# Calculated surface energy and work function of films with (010) faces

For 7 films with (010) faces, the surface energy and work function given below were calculated with PBE using Quantum ESPRESSO.

```
crystal        crystal structure    film  surface energy (J/m²)  work function (eV)
CuSe2(010)                  Pnnm  15.6 Å                    0.2                 5.0
InS(010)                    Pnnm   5.3 Å                    0.6                 4.7
TiGe2(010)                  Fddd   6.5 Å                    1.2                 4.5
TiVWN3(010)                 Amm2   8.5 Å                    2.8                 4.1
TaNb2C3(010)                Immm   4.5 Å                    1.6                 3.3
Ti5CN4(010)                 Immm   6.4 Å                    1.3                 3.1
Zr2HfCN2(010)               Immm   9.2 Å                    1.5                 2.5
```

Of all entries, the largest work function belongs to CuSe2(010) (5.0 eV) and the smallest work function to Zr2HfCN2(010) (2.5 eV). Where the work function is larger, the surface energy is usually lower. TiVWN3(010) has a larger work function than Ti5CN4(010) (4.1 eV against 3.1 eV), yet its surface energy is higher, at 2.8 J/m² against 1.3 J/m². Averaged over the 3 crystals that contain carbon, the work function is 3.0 eV, compared with 4.6 eV for the remaining entries.